Using SIESTA 5.4.2 at the PBE level, we obtain the distance to the site's neighbours and change in volume per atom for 17 point defects in crystals that contain cadmium. The table below summarizes them.

```
crystal,crystal structure,defect,mean distance to neighbours (Å),change in volume (%)
Cd3TeSeS,P3m1,25% I,3.10,4.744
Cd6SnSb,P4/mmm,16.7% Pb,3.32,4.371
Zn2Cd2HgS5,R3m,6.67% Bi,2.74,3.475
CaCdF4,Pmmn,"Sb-doped, cell of 24 atoms",2.37,3.449
CdHClO,P6_3mc,"F-doped, cell of 32 atoms",1.07,3.009
MgCd2S3,Pmn2_1,8.33% Sb,2.79,2.725
Sr5CdO6,Pmmm,"La-doped, cell of 24 atoms",2.49,2.581
ZnCdW2O8,P2,12.5% F,2.32,2.416
CdS2,Pa-3,12.5% Cl,2.75,2.318
CdSnO3,R32,"Sb-doped, cell of 30 atoms",2.13,0.948
ZnCd3Se4,P-43m,"Au-doped, cell of 32 atoms",2.63,0.855
ZnCd3Se2S2,Pm,"8.33% In, +1.2% biaxial strain in the (001) plane",2.69,0.839
Mg2Zn3CdS6,P3m1,16.7% P,2.42,0.365
Cd5HgTe3S3,P3m1,11.1% Bi,2.86,0.335
MgCd4Se4S,Imm2,25% As,2.69,-0.436
CsCdF3,cubic perovskite,"Rb-doped, cell of 40 atoms",3.16,-0.457
Cd5TeSe2S2,I-4m2,20% Ga,2.68,-0.771
```

Knowing the change in volume per atom of a crystal in this table tells little about its distance to the site's neighbours. Cd3TeSeS with 25% I shows the largest change in volume per atom in the table (4.744 %), while Cd5TeSe2S2 with 20% Ga shows the smallest (-0.771 %).